Computed mean nearest-neighbour distance, density and formation energy for crystals that contain arsenic

The table below lists the mean nearest-neighbour distance, density and formation energy of 11 crystals that contain arsenic, as calculated with PET-OMAD-S in UPET. The mean atomic mass is given by the composition and is therefore independent of the calculations reported here.

```json
[
  {"crystal": "Al6AsPN4", "structure": "P3m1", "mean atomic mass (u)": 27, "mean nearest-neighbour distance (Å)": 2.00, "density (g/cm³)": 3.35, "formation energy (eV/atom)": -0.8678},
  {"crystal": "LiAsSe2", "structure": "P4/mmm", "mean atomic mass (u)": 60, "mean nearest-neighbour distance (Å)": 2.62, "density (g/cm³)": 5.18, "formation energy (eV/atom)": -0.4752},
  {"crystal": "AlGa6As5P2", "structure": "Cm", "mean atomic mass (u)": 63, "mean nearest-neighbour distance (Å)": 2.40, "density (g/cm³)": 4.76, "formation energy (eV/atom)": -0.3508},
  {"crystal": "Al2In4AsP5", "structure": "Pm", "mean atomic mass (u)": 62, "mean nearest-neighbour distance (Å)": 2.45, "density (g/cm³)": 4.28, "formation energy (eV/atom)": -0.3063},
  {"crystal": "AlGa6Sb2As5", "structure": "Cm", "mean atomic mass (u)": 76, "mean nearest-neighbour distance (Å)": 2.48, "density (g/cm³)": 5.19, "formation energy (eV/atom)": -0.2531},
  {"crystal": "MgAgAs", "structure": "half-Heusler", "mean atomic mass (u)": 69, "mean nearest-neighbour distance (Å)": 2.68, "density (g/cm³)": 5.78, "formation energy (eV/atom)": -0.2246},
  {"crystal": "HfAlTlAs2", "structure": "P-4m2", "mean atomic mass (u)": 112, "mean nearest-neighbour distance (Å)": 2.72, "density (g/cm³)": 7.18, "formation energy (eV/atom)": -0.1490},
  {"crystal": "Ga2InSb2As", "structure": "I-4m2", "mean atomic mass (u)": 95, "mean nearest-neighbour distance (Å)": 2.60, "density (g/cm³)": 5.58, "formation energy (eV/atom)": -0.1262},
  {"crystal": "Ga2In4Sb3As3", "structure": "P3m1", "mean atomic mass (u)": 99, "mean nearest-neighbour distance (Å)": 2.63, "density (g/cm³)": 5.58, "formation energy (eV/atom)": -0.1182},
  {"crystal": "AlIn5Sb4As2", "structure": "Pm", "mean atomic mass (u)": 103, "mean nearest-neighbour distance (Å)": 2.67, "density (g/cm³)": 5.45, "formation energy (eV/atom)": -0.1144},
  {"crystal": "SiGeAs8C4", "structure": "P-43m", "mean atomic mass (u)": 53, "mean nearest-neighbour distance (Å)": 1.86, "density (g/cm³)": 1.27, "formation energy (eV/atom)": 1.7530}
]
```

The table shows a tendency for density and mean nearest-neighbour distance to increase together, though not without exceptions. One departure from the trend concerns Ga2InSb2As and AlIn5Sb4As2. With a density of 5.58 g/cm³, Ga2InSb2As lies above AlIn5Sb4As2 at 5.45 g/cm³, but its mean nearest-neighbour distance, 2.60 Å, is smaller than that of AlIn5Sb4As2, 2.67 Å. The mean nearest-neighbour distance ranges from 1.86 Å for SiGeAs8C4 to 2.72 Å for HfAlTlAs2.